## Crystals of the CsCl type that contain indium, calculated densities of states near the Fermi level

The table holds densities of states near the Fermi level for 6 crystals of the CsCl type that contain indium. The values come from WC calculations run in FLEUR. All calculations use structures relaxed earlier with PBEsol. Unlike the other columns, the mean atomic mass needs no calculation beyond the formula.

```
crystal  mean atomic mass (u)  DOS within 0.2 eV of the Fermi level (states/eV per atom)
InNi                       87                                                        0.5
GaIn                       92                                                        0.4
YIn                       102                                                        0.5
InPd                      111                                                        0.3
LaIn                      127                                                        0.6
InAu                      156                                                        0.4
```

The highest density of states near the Fermi level in the table belongs to LaIn (0.6 states/eV per atom), the lowest to InPd (0.3 states/eV per atom). No clear link between density of states near the Fermi level and mean atomic mass appears here.